The table lists the band gap and volume per atom of 10 crystals that contain oxygen, calculated with PBE in Quantum ESPRESSO.

| crystal | band gap (eV) | volume per atom (Å³) |
|---|---|---|
| Ba2TiSi2O8 (P4bm) | 3.861 | 15.191 |
| La5YO9 (P3m1) | 3.835 | 16.204 |
| ZrHfO4 (Pban) | 4.330 | 11.439 |
| NaZr2BiO6 (P4/mmm) | 1.844 | 14.187 |
| LuYTi2O6 (P4/mmm) | 0.000 | 11.565 |
| Hf2CO (P-3m1) | 0.000 | 12.347 |
| MgSn4O5 (R3m) | 0.322 | 19.493 |
| Ba2TaPO6 (Fm-3m) | 1.985 | 14.001 |
| La2O3 (Ia-3) | 3.541 | 18.611 |
| La2TeO2 (I4/mmm) | 2.034 | 22.542 |

Across these entries, band gap and volume per atom vary without a clear connection.